Calculated band gaps of crystals that contain scandium

For 7 crystals that contain scandium I computed the band gaps with RPBE. The calculations were carried out in Quantum ESPRESSO, and the table summarizes the results. All calculations start from structures that I relaxed previously with PBE. Unlike the other columns, the mean atomic mass is not a result of the calculations but is fixed by the formula.

\begin{tabular}{lrrr}
\hline
crystal & structure & mean atomic mass (u) & band gap (eV) \\
\hline
ScRe6Ge6 & P6/mmm & 122.92 & 0.0 \\
ScSb & rock salt & 83.36 & 0.0 \\
ScMn6Ge6 & P6/mmm & 62.34 & 0.0 \\
SrSc2Si2 & P4mm & 46.74 & 0.4 \\
ScGaN2 & R-3m & 35.67 & 1.5 \\
Sc2GaInO6 & P-6m2 & 37.04 & 2.4 \\
KScTi2O6 & Amm2 & 27.58 & 2.6 \\
\hline
\end{tabular}

Crystals with a higher mean atomic mass tend to have a smaller band gap, although the trend is not strict. An exception is Sc2GaInO6: its mean atomic mass of 37.04 u is higher than that of ScGaN2 (35.67 u), but its band gap is larger, 2.4 eV compared with 1.5 eV.